Calculated maximum shift of a host atom and maximum gap near the Fermi level for point defects in crystals that contain carbon

Each row holds one of 6 point defects in crystals that contain carbon, with its maximum shift of a host atom and maximum gap near the Fermi level as calculated by LDA in GPAW 26.7.0.

```
crystal	crystal structure	defect	max. shift of a host atom (Å)	max. gap near the Fermi level (eV)
Si5SnC6	P3m1	H interstitial, cell of 49 atoms	0.26	0.74
C	I4/mmm	C interstitial, cell of 33 atoms	0.63	0.46
GeC7	P-43m	C vacancy (next to 3 C and 1 Ge), cell of 31 atoms	0.79	1.28
TiC	zinc blende	H interstitial, cell of 33 atoms	0.13	0.27
NaAlH2CO5	Imma	F interstitial, cell of 41 atoms	0.64	5.23
SiC	zinc blende	Si-on-C antisite, cell of 54 atoms	0.24	0.56
```

The C vacancy in GeC7 has the largest maximum shift of a host atom in the table, at 0.79 Å, and the H interstitial in TiC has the smallest, at 0.13 Å. A larger maximum shift of a host atom generally goes with a larger maximum gap near the Fermi level in this table. The C interstitial in C breaks the pattern relative to the H interstitial in Si5SnC6. Its maximum shift of a host atom is larger (0.63 Å against 0.26 Å), while its maximum gap near the Fermi level is smaller (0.46 eV against 0.74 eV). The maximum shift of a host atom hardly separates the C interstitial in C (0.63 Å) from the F interstitial in NaAlH2CO5 (0.64 Å), yet their maximum gaps near the Fermi level differ clearly, at 0.46 eV and 5.23 eV.